# Summary: band gaps of crystals that contain silicon

The table lists the band gaps of 15 crystals that contain silicon, which I calculated with G0W0@PBE in VASP. I used structures that had been relaxed beforehand with PBE. I list the mean atomic mass for reference. It comes from the formula, not from the calculations.

| crystal | mean atomic mass (u) | band gap (eV) |
|---|---|---|
| Si3Ge2Sn (Imm2) | 58 | 0.66 |
| Si3Ge5 (P-43m) | 56 | 0.82 |
| SiGe (Cm) | 50 | 0.94 |
| Si3Ge2 (C2/m) | 46 | 0.92 |
| Si5Sn (P3m1) | 43 | 0.53 |
| MgHfZnSiO6 (R3) | 39 | 5.78 |
| ZrSiC2 (P6_3mc) | 36 | 1.13 |
| Y2SiGeO7 (Cm) | 36 | 6.52 |
| SnSiO4 (P-6m2) | 35 | 5.63 |
| Si3SnC4 (P3m1) | 31 | 1.77 |
| Mg2SiSnO6 (R3) | 29 | 5.47 |
| ZrSi2GeO8 (Pm) | 29 | 3.41 |
| Ti3SiO8 (C2/m) | 25 | 2.82 |
| SiC (P3m1) | 20 | 2.60 |
| SiO2 (C222_1) | 20 | 8.64 |

SiO2 has the largest band gap in the table (8.64 eV), and Si5Sn has the smallest band gap (0.53 eV). Broadly, the mean atomic mass falls as the band gap rises across the table, though not in every case. One exception is Y2SiGeO7: its band gap is larger than that of SiC (6.52 eV against 2.60 eV), yet its mean atomic mass is higher (36 u against 20 u). For the 7 crystals that contain oxygen, the band gap averages 5.47 eV, while the others average 1.17 eV.